# Poisson's ratio and maximum zone-centre phonon frequency without LO shift across crystals of three elements

Calculations with MACE-MPA-0 in MACE gave the Poisson's ratio and maximum zone-centre phonon frequency without LO shift listed here. The table holds 9 crystals of three elements. Note on the mass column: it is taken from the formula, not from the calculations.

\begin{tabular}{lrrr}
\hline
crystal & mean atomic mass (u) & Poisson's ratio & max. phonon at Γ, no LO shift (cm⁻¹) \\
\hline
VSiGe (Fdd2) & 51 & 0.2259 & 355 \\
BaZrO3 (cubic perovskite) & 55 & 0.2601 & 477 \\
TiTaGe (P-62m) & 100 & 0.2866 & 313 \\
GaAlAs2 (P-4m2) & 62 & 0.2996 & 331 \\
MgZr2O5 (Cmcm) & 36 & 0.3161 & 649 \\
Mg2GeO4 (I-42d) & 26 & 0.3185 & 714 \\
CeNO4 (Cmcm) & 36 & 0.3229 & 1249 \\
Ti2MoN3 (Immm) & 39 & 0.3291 & 488 \\
SiSn2Pb (R3m) & 118 & 0.3689 & 262 \\
\hline
\end{tabular}

In this table, maximum zone-centre phonon frequency without LO shift and Poisson's ratio show no clear relation. The Poisson's ratio ranges from 0.2259 for VSiGe to 0.3689 for SiSn2Pb.